The volume per atom, effective electron mass, band gap and effective hole mass of 13 crystals of space group Pm-3m that contain oxygen were computed at the r2SCAN level with VASP. The table below gives the results.

| crystal | volume per atom (Å³) | electron mass (mₑ) | band gap (eV) | hole mass (mₑ) |
|---|---|---|---|---|
| Rb3BrO | 33.053 | 0.4 | 0.793 | 1.1 |
| Hf3TiO8 | 10.306 | 1.8 | 1.970 | 0.7 |
| K3BrO | 28.068 | 0.4 | 1.354 | 1.4 |
| Li8Te3O | 18.661 | 0.4 | 1.959 | 0.7 |
| Mg4SeO3 | 12.476 | 0.3 | 4.061 | 0.7 |
| Na3AgO | 19.244 | 0.2 | 0.600 | 0.3 |
| Li3BrO | 12.382 | 0.4 | 5.160 | 1.1 |
| Hf3SnO8 | 10.717 | 0.3 | 1.161 | 0.9 |
| Ca3ZnO4 | 12.935 | 0.2 | 1.672 | 1.1 |
| ZrHf3O8 | 10.720 | 0.9 | 3.966 | 0.7 |
| Sr3PbO4 | 17.344 | 0.3 | 1.867 | 0.2 |
| Ba3MgO4 | 19.179 | 0.3 | 1.085 | 0.9 |
| Na3AuO | 18.668 | 0.3 | 1.357 | 0.8 |

Across the table, the volume per atom ranged from 10.306 Å³ for Hf3TiO8 to 33.053 Å³ for Rb3BrO. The volume per atom mostly fell as the band gap rose across the table. Against this, Li8Te3O had a larger band gap than Hf3SnO8 (1.959 eV and 1.161 eV), while its volume per atom was larger (18.661 Å³ and 10.717 Å³).